Minimum direct gap, ionisation energy and electron affinity computed for films that contain oxygen

Here are 11 films that contain oxygen. For each I give the minimum direct gap, ionisation energy and electron affinity as I calculated them at the HSE03 level with the unnamed code. The atomic positions and cells were taken from a prior PBE relaxation.

<table>
<tr><th>crystal</th><th>crystal structure</th><th>film</th><th>minimum direct gap (eV)</th><th>ionisation energy (eV)</th><th>electron affinity (eV)</th></tr>
<tr><td>SrZn2CdO4(110)</td><td>–</td><td>9 Å, Sr at the surface</td><td>1.9</td><td>2.873</td><td>1.97</td></tr>
<tr><td>NaNbO3(10-11)</td><td>R-3</td><td>17.9 Å</td><td>5.2</td><td>7.465</td><td>2.38</td></tr>
<tr><td>Sr2ZrSnO6(100)</td><td>P4/mbm</td><td>5.8 Å</td><td>4.0</td><td>6.300</td><td>2.38</td></tr>
<tr><td>ScTaO4(010)</td><td>C2/c</td><td>16.2 Å</td><td>5.0</td><td>7.512</td><td>2.62</td></tr>
<tr><td>V2Tl4O7(10-10)</td><td>P-3m1</td><td>15.8 Å</td><td>3.4</td><td>6.138</td><td>2.78</td></tr>
<tr><td>CO2(001)</td><td>P4_12_12</td><td>9.9 Å</td><td>7.5</td><td>10.420</td><td>3.04</td></tr>
<tr><td>CaZn2CdO4(110)</td><td>–</td><td>9 Å, Ca at the surface</td><td>2.4</td><td>4.528</td><td>3.13</td></tr>
<tr><td>SrTiO3(100)</td><td>I4/mcm</td><td>8.3 Å</td><td>3.6</td><td>6.937</td><td>3.29</td></tr>
<tr><td>MgZn3O4(11-20)</td><td>R-3m</td><td>6.1 Å</td><td>1.7</td><td>5.752</td><td>4.01</td></tr>
<tr><td>ZnAlInO4(11-20)</td><td>R3m</td><td>6.6 Å</td><td>3.0</td><td>7.051</td><td>4.07</td></tr>
<tr><td>TiWO5(100)</td><td>Pmn2_1</td><td>9.5 Å</td><td>2.7</td><td>7.446</td><td>5.26</td></tr>
</table>

Where the ionisation energy is higher, the minimum direct gap is mostly larger as well. TiWO5(100) and Sr2ZrSnO6(100) don't fit the trend. Although TiWO5(100) has the higher ionisation energy (7.446 eV versus 6.300 eV), its minimum direct gap is smaller: 2.7 eV against 4.0 eV. I get the largest minimum direct gap for CO2(001) (7.5 eV) and the smallest minimum direct gap for MgZn3O4(11-20) (1.7 eV).